## Minimum direct gap and effective hole mass in a set of sheets that contain selenium

Here we look at 6 sheets that contain selenium. Their minimum direct gap and effective hole mass were calculated with r2SCAN+D3(BJ), using VASP 6.6.1, and are given in the table. We did not relax the structures in this step. They had already been relaxed with PBE+D3(BJ).

```
crystal                form  minimum direct gap (eV)  hole mass (mₑ)
Sb2Se3             2 layers                    1.120           0.724
Sn4Se5S3           2 layers                    1.113           0.330
Bi2Sb4Te3Se6       2 layers                    0.747           2.093
AlGaIn2Te2Se2      2 layers                    1.181           1.696
Bi2Se3         single layer                    1.570           0.682
GeSn2Se4S2         2 layers                    0.539           0.360
```

Looking at the minimum direct gap, the two ends are Bi2Se3 (1.570 eV) and GeSn2Se4S2 (0.539 eV). Comparing the minimum direct gap with the effective hole mass does not show a clear pattern for these crystals.